### Table of crystals of three elements with their formation energy, elastic constant C12 and Young's modulus

The following table collects calculated formation energy, elastic constant C12 and Young's modulus for 8 crystals of three elements. We obtain them with SevenNet-0 in SevenNet.

```json
[
  {"crystal": "HfSi3C4", "structure": "P3m1", "formation energy (eV/atom)": -0.2165, "C12 (GPa)": 138.72, "Young's modulus (GPa)": 185.9},
  {"crystal": "Ga5InAs6", "structure": "R3", "formation energy (eV/atom)": -0.3192, "C12 (GPa)": 39.73, "Young's modulus (GPa)": 63.6},
  {"crystal": "Ca2PbH6", "structure": "P-3m1", "formation energy (eV/atom)": -0.2659, "C12 (GPa)": 35.58, "Young's modulus (GPa)": 60.3},
  {"crystal": "In2Ni3Ag", "structure": "I4mm", "formation energy (eV/atom)": 0.0180, "C12 (GPa)": 81.69, "Young's modulus (GPa)": 56.9},
  {"crystal": "LiCdF3", "structure": "cubic perovskite", "formation energy (eV/atom)": -2.1104, "C12 (GPa)": 31.26, "Young's modulus (GPa)": 39.2},
  {"crystal": "ScInSe2", "structure": "R3m", "formation energy (eV/atom)": -1.1919, "C12 (GPa)": 21.90, "Young's modulus (GPa)": 39.2},
  {"crystal": "BaReF6", "structure": "R-3m", "formation energy (eV/atom)": -2.7275, "C12 (GPa)": 44.41, "Young's modulus (GPa)": 30.9},
  {"crystal": "CsNaF2", "structure": "R-3m", "formation energy (eV/atom)": -2.5498, "C12 (GPa)": 23.74, "Young's modulus (GPa)": 25.8}
]
```

The formation energy ranges from -2.7275 eV/atom for BaReF6 to 0.0180 eV/atom for In2Ni3Ag. In most cases, a crystal with a higher Young's modulus also shows a higher formation energy. Compare Ga5InAs6 with In2Ni3Ag: the Young's modulus is 63.6 GPa for Ga5InAs6 and 56.9 GPa for In2Ni3Ag, while the formation energy is -0.3192 eV/atom and 0.0180 eV/atom. So the crystal with the higher Young's modulus here has the lower formation energy. The mean formation energy is -2.4626 eV/atom among the 3 crystals that contain fluorine, compared with -0.3951 eV/atom among the others.